### Electron affinity, band gap and ionisation energy for a set of films that contain aluminium

This table holds 12 films that contain aluminium. The electron affinity, band gap and ionisation energy shown for each were calculated with PBEsol+D3 in GPAW 26.7.0. For the structures themselves I relied on a prior relaxation with PBE.

| crystal | crystal structure | film | electron affinity (eV) | band gap (eV) | ionisation energy (eV) |
|---|---|---|---|---|---|
| Al2O3(0001) | R-3c | 8.7 Å | 1.85 | 4.7 | 6.550 |
| LiAlO2(001) | P4_12_12 | 9.4 Å | 2.56 | 3.8 | 6.324 |
| GaAlN2(100) | Pmn2_1 | 9.5 Å | 3.59 | 2.3 | 5.926 |
| GaAlP2(100) | P-4m2 | 5.8 Å | 5.14 | 0.5 | 5.608 |
| AlGaInAs3(11-20) | P3m1 | 4.2 Å | 3.72 | 1.7 | 5.399 |
| Al5Ga5As6P4(11-20) | – | 10 Å, P at the surface | 4.52 | 0.8 | 5.309 |
| AlIn2AsP2(11-20) | P3m1 | 8.3 Å | 3.89 | 1.4 | 5.273 |
| GaAlAs2(11-20) | – | 10 Å, As at the surface | 4.40 | 0.8 | 5.185 |
| AlGa3As2P2(010) | Cm | 9.9 Å | 4.29 | 0.9 | 5.170 |
| Al2PN(11-20) | P3m1 | 8.7 Å | 3.96 | 1.0 | 4.996 |
| Al3Ga3Sb3As2P(10-10) | P31m | 12.5 Å | 4.15 | 0.6 | 4.774 |
| Al5Ga5Sb4As6(11-20) | – | 10 Å, Sb at the surface | 4.32 | 0.3 | 4.665 |

No crystal in the table has a band gap above that of Al2O3(0001) (4.7 eV) or below that of Al5Ga5Sb4As6(11-20) (0.3 eV). As a rule, where the band gap is larger, the electron affinity is smaller. Compare Al5Ga5As6P4(11-20) with Al5Ga5Sb4As6(11-20): with band gap values of 0.8 eV and 0.3 eV, the band gap of Al5Ga5As6P4(11-20) is larger. Its electron affinity, however, is larger, at 4.52 eV against 4.32 eV.